The table below lists the volume per atom and Poisson's ratio of 16 crystals of space group Pm, all calculated with PET-MAD-S 1.6 in UPET 0.3.1.

| crystal | volume per atom (Å³) | Poisson's ratio |
|---|---|---|
| Bi4Se3SI4 | 34.39 | 0.2948 |
| Cd4TeSe2S | 29.42 | 0.3675 |
| Zn3Cd3Te4SeS | 28.99 | 0.3188 |
| Mg2Cd2TeS3 | 26.34 | 0.3558 |
| Al2GaInSbAsP2 | 24.45 | 0.2748 |
| Ga4In2As5P | 24.19 | 0.2565 |
| Zn6Be4Te6SeS3 | 22.88 | 0.2763 |
| Si4Ge2SnC | 19.48 | 0.2421 |
| Zr4GeP7 | 17.10 | 0.2420 |
| Ga2In2SbN3 | 16.43 | 0.3047 |
| PdPt3Si3Ge | 15.36 | 0.3391 |
| Ru3Mo3P2 | 14.26 | 0.3210 |
| Ge2SnN4 | 13.66 | 0.2978 |
| Ta2WMoCN | 12.91 | 0.3454 |
| ZrSi3Ge2N8 | 12.13 | 0.4201 |
| YScAlInN4 | 11.68 | 0.2575 |

Sorting the crystals by volume per atom leaves the Poisson's ratio scattered, so within this table the two are not clearly related. For the 3 crystals that contain cadmium, the Poisson's ratio averages 0.3474, whereas the remaining crystals have a mean of 0.2979. Of all the crystals in the table, ZrSi3Ge2N8 has the highest Poisson's ratio, 0.4201, and Zr4GeP7 the lowest, 0.2420.